# A table of calculated volume per atom and density for crystals that contain silver

We calculated the volume per atom and density of 10 crystals that contain silver with PBE, using VASP, and collected the results in the table below. Values of the mean atomic mass were taken from the formula of each crystal rather than from the calculations.

| crystal | structure | volume per atom (Å³) | mean atomic mass (u) | density (g/cm³) |
|---|---|---|---|---|
| AgO | zinc blende | 16.0 | 61.93 | 6.4 |
| SrAg2B2 | P-3m1 | 18.0 | 65.00 | 6.0 |
| Mn3Ag | Fm-3m | 15.1 | 68.17 | 7.5 |
| Rb2AgS2 | I4/mmm | 34.3 | 68.59 | 3.3 |
| Sr6MgAg | R-3m | 49.0 | 82.24 | 2.8 |
| RbAg4 | P-62m | 35.6 | 103.39 | 4.8 |
| AgI3 | P6_3/mmc | 40.3 | 122.14 | 5.0 |
| Cu3AgPd4Pt2Ir2 | P1 | 14.6 | 124.90 | 14.2 |
| Ag2Pb | P4/nmm | 22.7 | 140.98 | 10.3 |
| AgW | P6/mmm | 19.3 | 145.86 | 12.6 |

The density tended to fall as the volume per atom rose. The comparison of AgI3 with Rb2AgS2 ran counter to this: a volume per atom of 40.3 Å³ against 34.3 Å³ came with a density of 5.0 g/cm³ against 3.3 g/cm³, so the density of AgI3 was higher. The comparison of AgI3 and Rb2AgS2 showed that the larger volume per atom of AgI3 was outweighed by its heavier atoms. Its mean atomic mass was 122.14 u, against 68.59 u, and since density is mean atomic mass divided by volume per atom, AgI3 was the denser of the two. The volume per atom ranged from 14.6 Å³ for Cu3AgPd4Pt2Ir2 to 49.0 Å³ for Sr6MgAg.